**The band gap and ionisation energy of films that contain indium**

Here we compare 7 films that contain indium by their band gap and ionisation energy. The values are not measured but calculated, with PBEsol+D3 in SIESTA 5.4.2. The calculations use structures that had previously been relaxed with PBE.

| crystal | crystal structure | film | band gap (eV) | ionisation energy (eV) |
|---|---|---|---|---|
| Ga2InP3(110) | Cmc2_1 | 3.9 Å | 2.1 | 5.61 |
| AlIn2P3(11-20) | P3m1 | 8.2 Å | 1.4 | 5.37 |
| AlInAsP(11-20) | R3m | 8.2 Å | 1.3 | 5.23 |
| AlIn2As2P(11-20) | P3m1 | 8.4 Å | 1.3 | 5.15 |
| InAlN2(11-20) | R3m | 6.7 Å | 1.0 | 5.25 |
| Al2InSb3(11-20) | P3m1 | 9.0 Å | 0.8 | 4.70 |
| InCuO2(11-20) | P6_3/mmc | 5.0 Å | 0.3 | 4.66 |

There is a tendency for band gap and ionisation energy to go together: a larger band gap generally comes with a higher ionisation energy. An exception is AlIn2As2P(11-20): its band gap is larger than that of InAlN2(11-20) (1.3 eV against 1.0 eV), yet its ionisation energy is lower (5.15 eV against 5.25 eV). The 4 crystals that contain phosphorus have a mean ionisation energy of 5.34 eV, the others one of 4.87 eV.